For 11 crystals that contain platinum, the elastic constant C13 and transverse speed of sound come from calculations with MACE-MPA-0 in MACE. The table collects them. The mean atomic mass is not a result of the calculations. It follows from the formula.

```
crystal,structure,C13 (GPa),transverse speed of sound (km/s),mean atomic mass (u)
Co2PtRh,P3m1,135,2.61,104
Al4CoNi2Pt,P4/mmm,165,2.91,60
Fe2Ni3Pt3,P4mm,183,2.66,109
Cu4Pt,R-3m,96,2.28,90
FeCoPt2,I-4m2,172,2.39,126
Co5Pt3SiGe3,P3m1,144,1.65,94
FeCo6Pt7,P4/mmm,182,2.65,127
Pt3IrSi4,I4mm,140,2.30,111
Pt2IN,P-4m2,69,1.25,133
Mg2TaPt3,P4/mmm,118,2.25,136
InAgPt2,P4/mmm,126,1.83,153
```

- The elastic constant C13 and the transverse speed of sound tend to rise together. A higher elastic constant C13 usually comes with a higher transverse speed of sound.
- Compare Co5Pt3SiGe3 with Cu4Pt. The elastic constant C13 is 144 GPa for Co5Pt3SiGe3 and 96 GPa for Cu4Pt. The transverse speed of sound is 1.65 km/s for Co5Pt3SiGe3 and 2.28 km/s for Cu4Pt, so it is lower for the crystal with the higher elastic constant C13.
- The 3 crystals that contain iron have a mean elastic constant C13 of 179 GPa. The others have a mean of 124 GPa.